Here we have calculated the volume per atom, refractive index at 193 nm, refractive index at 589 nm and onset of strong absorption for 8 crystals of space group P-43m, using r2SCAN as the method and VASP 6.6.1 as the program, and collected the results in a table.

```
crystal   volume per atom (Å³)  refractive index at 193 nm  refractive index at 589 nm  onset of absorption above 10 per μm (eV)
Mg3ZnSe4                25.315                        2.17                         2.3                                       3.8
Mg3ZnS4                 21.802                        2.75                         2.2                                       4.5
Sc3GaN4                 13.768                        2.38                         2.7                                       3.6
CaHF                    13.420                        2.00                         1.7                                       4.2
Ca4H3F5                 13.418                        1.47                         1.6                                       5.7
Ca4H7F                  13.306                        1.65                         1.9                                       4.3
ScGa3N4                 12.191                        2.72                         2.5                                       3.9
ScB3N4                   7.832                        2.36                         2.5                                       4.1
```

As a rule of thumb for this table, a higher refractive index at 193 nm mostly comes with a higher refractive index at 589 nm, even if not every pair of crystals follows it. Not every pair follows the trend, however. Mg3ZnS4 has a higher refractive index at 193 nm than ScB3N4, with 2.75 compared with 2.36, but its refractive index at 589 nm of 2.2 is lower than the 2.5 of ScB3N4.